We calculated the volume per atom and bulk modulus of 16 crystals that contain tungsten. The method was MACE-MPA-0, and the runs were done in MACE.

```
crystal	volume per atom (Å³)	bulk modulus (GPa)
Nb2RuWO8 (P-1)	10.970	232
HfWGe2O8 (Cmm2)	11.085	186
ZrWN2 (P-6)	11.626	249
WSiC2 (I-42d)	11.682	193
WN (wurtzite)	12.026	223
AlIn5WO12 (P1)	12.331	156
Hf3WO8 (C2/m)	12.692	206
TiAl2W3C2 (P-3m1)	13.291	213
W5Si7Ge3 (Fmm2)	14.009	260
TaW2Si5Ge (Cm)	14.061	244
ReWMo2As4P4 (P1)	15.686	158
AlAgPt2W12 (P2/m)	15.700	298
WMo3 (C2/m)	15.765	325
ReW3 (P4_2/mmc)	16.019	327
TiTaW2 (P4mm)	16.758	187
HfW3Se8 (P1)	20.350	75
```

The bulk modulus and the volume per atom do not track each other here. Knowing one tells you little about the other. In the table, HfW3Se8 has the largest volume per atom. That value is 20.350 Å³. At the other end sits Nb2RuWO8, with 10.970 Å³.